Table of formation energy, bulk modulus and transverse speed of sound for crystals that contain silicon

Calculations with PET-MAD-S 1.6 in UPET yield the formation energy, bulk modulus and transverse speed of sound of the 8 crystals that contain silicon in the table.

\begin{tabular}{lrrrr}
\hline
crystal & structure & formation energy (eV/atom) & bulk modulus (GPa) & transverse speed of sound (km/s) \\
\hline
Pt3IrSi4 & Pm & -0.733 & 167.4 & 2.519 \\
Zr4SiGe7 & Cm & -0.628 & 104.8 & 3.203 \\
HfTiSi2Ge2 & F222 & -0.419 & 117.1 & 3.373 \\
Ti3NbSi2Ge2 & Pm & -0.465 & 120.8 & 3.534 \\
Si4Ge3C & P-43m & 0.185 & 101.8 & 4.079 \\
Ti2WSi6 & C2/m & -0.344 & 142.6 & 4.258 \\
TaW2MoSi8 & P2/m & -0.358 & 182.3 & 4.270 \\
TaSi4C5 & R3m & -0.204 & 206.0 & 5.184 \\
\hline
\end{tabular}

At the extremes of formation energy stand Si4Ge3C with 0.185 eV/atom and Pt3IrSi4 with -0.733 eV/atom. A higher formation energy mostly goes with a higher transverse speed of sound. An exception is Si4Ge3C: its formation energy is higher than that of TaW2MoSi8 (0.185 eV/atom against -0.358 eV/atom), yet its transverse speed of sound is lower (4.079 km/s against 4.270 km/s).